### Table of density and effective hole mass: crystals that contain indium

For 9 crystals that contain indium, density and effective hole mass were calculated with PBEsol, using VASP. The table gives the results.

| crystal | density (g/cm³) | hole mass (mₑ) |
|---|---|---|
| YAl2InN4 (Pmmm) | 5.768 | 0.57 |
| AlGaInAs3 (Pm) | 4.928 | 0.08 |
| Sc5GaIn2N8 (Cm) | 5.818 | 0.76 |
| Sc2GaIn2N5 (R3m) | 6.699 | 0.44 |
| Hf2InTlO6 (Amm2) | 6.591 | 1.75 |
| Al2Ga2InN5 (R3m) | 5.330 | 0.61 |
| Y3AlIn2N6 (P31m) | 5.394 | 2.16 |
| Al3InSn2O8 (Cm) | 4.942 | 1.03 |
| AlGaIn2Te6 (P1) | 5.460 | 0.30 |

Sc2GaIn2N5 has the highest density in the table, 6.699 g/cm³. AlGaInAs3 has the lowest, 4.928 g/cm³. In this table, effective hole mass and density show no clear relation.